Summary of formation energy, volume per atom and density in crystals that contain zirconium

For 15 crystals that contain zirconium, we calculated the formation energy, volume per atom and density with PBEsol, using VASP, and collect the results here.

\begin{tabular}{lrrrr}
\hline
crystal & structure & formation energy (eV/atom) & volume per atom (Å³) & density (g/cm³) \\
\hline
Zr5Hf5Pt6 & Amm2 & -0.8521 & 19.035 & 13.73 \\
Zr2HfTi3Al2Ni & Amm2 & -0.2759 & 17.661 & 6.45 \\
ZrHfN2 & R3m & -1.5846 & 14.654 & 8.43 \\
ZrRuPb2O6 & I4/m & -1.8195 & 13.000 & 8.98 \\
ZrHfSn2O8 & I-4 & -2.6298 & 11.280 & 7.79 \\
BaZrFe2O6 & P4/mmm & -2.0857 & 10.656 & 6.80 \\
ZrNbGe2O6 & P4/mmm & -1.9739 & 13.127 & 5.38 \\
ZrSiO4 & R-3m & -2.5678 & 9.365 & 5.42 \\
ZrHf2GeS8 & R3m & -0.9694 & 18.402 & 5.85 \\
BaSr3Zr2O8 & Amm2 & -3.2102 & 15.608 & 5.40 \\
Zr4AlSn & P-6m2 & -0.4615 & 20.721 & 6.82 \\
CeZr & R-3m & 0.1445 & 23.879 & 8.04 \\
Zr4HgGeC2 & P-6m2 & -0.8058 & 16.854 & 8.15 \\
ZrHfVN3 & I4mm & -1.6557 & 10.775 & 9.31 \\
ScZr3N & Cmcm & -0.8173 & 18.692 & 5.91 \\
\hline
\end{tabular}

In this set, the formation energy is highest for CeZr (0.1445 eV/atom) and lowest for BaSr3Zr2O8 (-3.2102 eV/atom). Crystals with a higher formation energy tend to have a larger volume per atom as well. ZrHfVN3 runs against this trend: its formation energy is higher than that of BaSr3Zr2O8 (-1.6557 eV/atom against -3.2102 eV/atom), yet its volume per atom, at 10.775 Å³, is smaller than the 15.608 Å³ of BaSr3Zr2O8. A further case is Zr2HfTi3Al2Ni against Zr5Hf5Pt6. With -0.2759 eV/atom, Zr2HfTi3Al2Ni has the higher formation energy (against -0.8521 eV/atom), but its volume per atom is smaller, at 17.661 Å³ compared with 19.035 Å³. Mean formation energy: -2.3811 eV/atom for the 6 crystals that contain oxygen, -0.8086 eV/atom for the others.